For 11 crystals that contain cobalt, the density and volume per atom were calculated with MACE-MPA-0 using MACE. The values are given below. The mean atomic mass in the table is not a result of the calculations but follows directly from the formula.

| crystal | structure | density (g/cm³) | volume per atom (Å³) | mean atomic mass (u) |
|---|---|---|---|---|
| CoNiP2 | P4/mmm | 6.512 | 11.447 | 44.9 |
| AlCo3 | Pmmn | 7.383 | 11.458 | 50.9 |
| CoCu | Cmmm | 8.786 | 11.574 | 61.2 |
| Fe2Co4SiSb | R-3m | 8.511 | 12.128 | 62.2 |
| Al4Co2NiIr | Pmmm | 8.063 | 12.272 | 59.6 |
| ZnCo4Ge3 | R3 | 8.664 | 12.434 | 64.9 |
| TiNb2Co8Mo | P-4m2 | 8.822 | 12.565 | 66.8 |
| CoSi | rock salt | 5.660 | 12.765 | 43.5 |
| CoWMo2Si8 | Immm | 6.925 | 13.175 | 54.9 |
| CoPd | P-3m1 | 10.295 | 13.335 | 82.7 |
| TiGa5Co | P4/mmm | 7.097 | 15.223 | 65.1 |

Where a crystal has a higher density than another, its mean atomic mass is in most cases higher as well. Exceptions exist, such as CoCu compared with TiGa5Co. The density of CoCu (8.786 g/cm³) is higher than that of TiGa5Co (7.097 g/cm³), but its mean atomic mass (61.2 u) is lower than 65.1 u. Although the atoms of TiGa5Co are heavier than those of CoCu, TiGa5Co has the lower density. The reason is the volume per atom, which is 15.223 Å³ for TiGa5Co and 11.574 Å³ for CoCu, and density is mean atomic mass divided by that volume. The mean density is 7.032 g/cm³ for the 3 crystals that contain silicon and 8.203 g/cm³ for all others in the table.